**Table of bulk modulus, elastic constant C13 and Young's modulus for crystals of space group R-3m**

Below are the bulk modulus, elastic constant C13 and Young's modulus of 17 crystals of space group R-3m. All values were calculated with MACE-MPA-0, using MACE 0.3.16.

| crystal | bulk modulus (GPa) | C13 (GPa) | Young's modulus (GPa) |
|---|---|---|---|
| CaLi4HgSn2 | 27.70 | 11 | 45 |
| Li4ZnP2 | 35.81 | 10 | 40 |
| Ga2HgPb2O6 | 45.39 | 9 | 31 |
| Eu2TeO | 56.58 | 39 | 59 |
| Mg2ZnAu3 | 86.95 | 56 | 74 |
| InAgO2 | 96.50 | 68 | 88 |
| NiRuGe4 | 122.28 | 105 | 74 |
| NiAg | 122.54 | 70 | 128 |
| TiNbAl3Co3 | 139.98 | 78 | 164 |
| Mg4CdO5 | 145.30 | 76 | 219 |
| CaNiO2 | 146.14 | 71 | 222 |
| Ti4FeNiIr2 | 178.47 | 122 | 120 |
| LaZrN2 | 186.01 | 124 | 284 |
| AlIn4N5 | 187.31 | 101 | 250 |
| Ta6Cr7 | 210.71 | 161 | 175 |
| ScAlN2 | 214.58 | 83 | 336 |
| NbAlN2 | 264.29 | 126 | 384 |

In the table, NbAlN2 has the highest Young's modulus, at 384 GPa, and Ga2HgPb2O6 has the lowest Young's modulus, at 31 GPa. In most cases, a crystal whose Young's modulus is higher also has a higher bulk modulus. CaLi4HgSn2 and Ga2HgPb2O6 run against this tendency. CaLi4HgSn2 has the higher Young's modulus, 45 GPa against 31 GPa, but its bulk modulus, 27.70 GPa, is lower than the 45.39 GPa of Ga2HgPb2O6. Another counterexample: the Young's modulus is higher for TiNbAl3Co3 (164 GPa) than for Ti4FeNiIr2 (120 GPa), whereas the bulk modulus is lower for TiNbAl3Co3 (139.98 GPa) than for Ti4FeNiIr2 (178.47 GPa). Mean Young's modulus: 314 GPa for the 4 crystals that contain nitrogen, 111 GPa for the rest.